Calculated mean nearest-neighbour distance and surface energy across films with (11-20) faces

The table lists the mean nearest-neighbour distance and surface energy of 9 films with (11-20) faces, which we calculate with MACE-MPA-0 in MACE 0.3.16.

| crystal | crystal structure | film | mean nearest-neighbour distance (Å) | surface energy (J/m²) |
|---|---|---|---|---|
| Sr2Ag2PbAs(11-20) | P-6m2 | 9.4 Å | 2.88 | 0.587 |
| In3AsP2(11-20) | P3m1 | 10.5 Å | 2.56 | 0.523 |
| Ca2BrN(11-20) | R-3m | 5.5 Å | 2.49 | 0.826 |
| Zn2TeS(11-20) | R3m | 4.0 Å | 2.37 | 0.161 |
| Zn4CdS5(11-20) | R3m | 3.8 Å | 2.30 | 0.273 |
| ZrMoN2(11-20) | P-6m2 | 9.0 Å | 2.13 | 1.206 |
| Ti2CN(11-20) | R-3m | 6.0 Å | 2.02 | 3.163 |
| TiMoN2(11-20) | P-6m2 | 7.0 Å | 2.00 | 1.230 |
| Ga3AlN4(11-20) | P3m1 | 8.0 Å | 1.89 | 1.689 |

Crystals with a larger mean nearest-neighbour distance mostly have a lower surface energy. One exception involves Sr2Ag2PbAs(11-20) and Zn2TeS(11-20). The mean nearest-neighbour distance of Sr2Ag2PbAs(11-20) is larger (2.88 Å against 2.37 Å), but its surface energy is higher (0.587 J/m² against 0.161 J/m²). The surface energy reaches its maximum for Ti2CN(11-20) (3.163 J/m²) and its minimum for Zn2TeS(11-20) (0.161 J/m²).